### Crystals of three elements, calculated elastic constant C12, shear modulus, transverse speed of sound and volume per atom

Values of elastic constant C12, shear modulus, transverse speed of sound and volume per atom for 12 crystals of three elements are given below. They were calculated with GPAW 26.7.0 at the PBEsol level.

| crystal | structure | C12 (GPa) | shear modulus (GPa) | transverse speed of sound (km/s) | volume per atom (Å³) |
|---|---|---|---|---|---|
| CaLiAs | P-6m2 | 32.61 | 28.3 | 3.0 | 21.13 |
| CdPbAs2 | I-42d | 42.42 | 19.4 | 1.7 | 29.32 |
| MnZnSe2 | P-3m1 | 57.87 | 19.4 | 1.8 | 18.67 |
| NbCoGe | half-Heusler | 127.82 | 106.2 | 3.6 | 14.98 |
| AlSbO4 | I-4 | -7.43 | 11.8 | 2.0 | 19.09 |
| CsSbO3 | cubic perovskite | 69.69 | 92.7 | 3.6 | 14.07 |
| Li2PtH4 | I4/mmm | 9.04 | 16.4 | 1.7 | 9.21 |
| In4SbP3 | I-42m | 47.74 | 29.0 | 2.4 | 27.28 |
| GaInAs2 | I-42d | 47.94 | 33.1 | 2.5 | 25.41 |
| NaYS2 | R-3m | 29.31 | 32.1 | 3.1 | 22.06 |
| KSnP | P6_3mc | 20.92 | 20.1 | 2.4 | 28.70 |
| CaMgGe | half-Heusler | 17.39 | 30.5 | 3.2 | 25.31 |

A higher transverse speed of sound tends to go with a higher shear modulus. This is a tendency, not a strict rule. AlSbO4 and CdPbAs2 go against this tendency. AlSbO4 has the higher transverse speed of sound of the two (2.0 km/s against 1.7 km/s). Yet its shear modulus is lower: 11.8 GPa against 19.4 GPa. Another case is CaMgGe compared with GaInAs2. CaMgGe has the higher transverse speed of sound of the two, 3.2 km/s, while GaInAs2 has 2.5 km/s. However, the shear modulus of CaMgGe is 30.5 GPa, which is lower than the value for GaInAs2, 33.1 GPa.